# Crystals that contain aluminium: densities

We calculated the densities of 18 crystals that contain aluminium with PBEsol, using the unnamed plane-wave code, and collected the results in the table. The mean atomic mass column needs no calculation of the crystal. The formula fixes it. Not all of these crystals may be possible to make, and calculations of this kind cannot decide that. Some exist only on paper.

<table>
<tr><th>crystal</th><th>density (g/cm³)</th><th>mean atomic mass (u)</th></tr>
<tr><td>AlS (Pnnm)</td><td>2.2</td><td>29.5</td></tr>
<tr><td>AlIn2Sb2As (Imm2)</td><td>5.3</td><td>95.8</td></tr>
<tr><td>LuAlO3 (P6_3/mmc)</td><td>7.4</td><td>50.0</td></tr>
<tr><td>Al5GaIn2As5N3 (Pm)</td><td>4.8</td><td>53.2</td></tr>
<tr><td>AlBi3O6 (Imm2)</td><td>8.7</td><td>75.0</td></tr>
<tr><td>Al3InAs2N2 (C2)</td><td>4.7</td><td>46.7</td></tr>
<tr><td>AlIn2SbN2 (Pm)</td><td>6.0</td><td>67.7</td></tr>
<tr><td>Al2In4PN5 (P3m1)</td><td>5.6</td><td>51.2</td></tr>
<tr><td>Al2W2S5O3 (Imm2)</td><td>5.8</td><td>52.5</td></tr>
<tr><td>YAlBi2O6 (P4/mmm)</td><td>7.9</td><td>63.0</td></tr>
<tr><td>ScAlN2 (P-4m2)</td><td>3.4</td><td>25.0</td></tr>
<tr><td>La2Al3Sn (Pmm2)</td><td>5.2</td><td>79.6</td></tr>
<tr><td>NbAlRu2 (P4/mmm)</td><td>9.3</td><td>80.5</td></tr>
<tr><td>AlIn2Sb2N (P3m1)</td><td>5.6</td><td>85.7</td></tr>
<tr><td>Al12NiAgRh2 (I4/mmm)</td><td>4.8</td><td>43.5</td></tr>
<tr><td>TiAl3 (Cmmm)</td><td>3.4</td><td>32.2</td></tr>
<tr><td>Al2Cu (P2_1/m)</td><td>4.6</td><td>39.2</td></tr>
<tr><td>Al6Co3PtRu2 (P4/mmm)</td><td>8.2</td><td>61.3</td></tr>
</table>

Crystals with a higher density mostly have a higher mean atomic mass as well. One pair that goes against it is Al6Co3PtRu2 (density 8.2 g/cm³, mean atomic mass 61.3 u) and AlIn2Sb2As (density 5.3 g/cm³, mean atomic mass 95.8 u). Al6Co3PtRu2 has the higher density, yet its mean atomic mass is lower. Density is mean atomic mass over volume per atom. For AlIn2Sb2As the volume per atom is 30.30 Å³ and for Al6Co3PtRu2 it is 12.46 Å³, so AlIn2Sb2As ends up less dense even though its atoms are heavier. The density ranges from 2.2 g/cm³ for AlS up to 9.3 g/cm³ for NbAlRu2.